Calculated lattice parameter c, lattice parameter b and formation energy of crystals of space group Pmma that contain oxygen

For 6 crystals of space group Pmma that contain oxygen, the lattice parameter c, lattice parameter b and formation energy listed here come from calculations with WC, carried out in SIESTA.

```
crystal  c (Å)   b (Å)  formation energy (eV/atom)
Ca2SO    6.280  3.6065                     -2.4853
Pb2SO    6.639  3.8150                     -0.7059
HfWO5    6.225  3.8168                     -2.8270
Sr2SO    6.695  3.8326                     -2.4668
TiWO4    8.979  3.8377                     -2.5150
Ba2SO    7.091  4.0511                     -2.4257
```

There is a general trend linking the two properties. Crystals whose lattice parameter b is larger mostly have a lattice parameter c that is larger too. HfWO5 and Ca2SO go against the tendency: HfWO5 has the larger lattice parameter b of the two (3.8168 Å against 3.6065 Å), while its lattice parameter c is smaller (6.225 Å against 6.280 Å). The series Ca2SO 3.6065 Å, Sr2SO 3.8326 Å, Ba2SO 4.0511 Å shows how the lattice parameter b increases step by step as one element is swapped for its heavier group neighbours.